Calculations with r2SCAN, performed in the unnamed plane-wave code, provide the band gaps of the 9 crystals of two elements shown below. No calculation is involved in the mean atomic mass, which is obtained from the formula of each crystal.

```
crystal,structure,mean atomic mass (u),band gap (eV)
In3Sb,Cu3Au type,117,0.00
AlNi3,Cu3Au type,51,0.00
InP3,Cu3Au type,52,0.00
TiC3,Cu3Au type,21,0.00
HgI2,P4_2/nmc,151,1.72
Ta2O5,Pbam,63,2.69
PbI2,R-3m,154,2.78
AlH3,R-3c,8,3.09
SiO2,Cmc2_1,20,6.48
```

For the crystals listed, the mean atomic mass varies without any clear dependence on the band gap.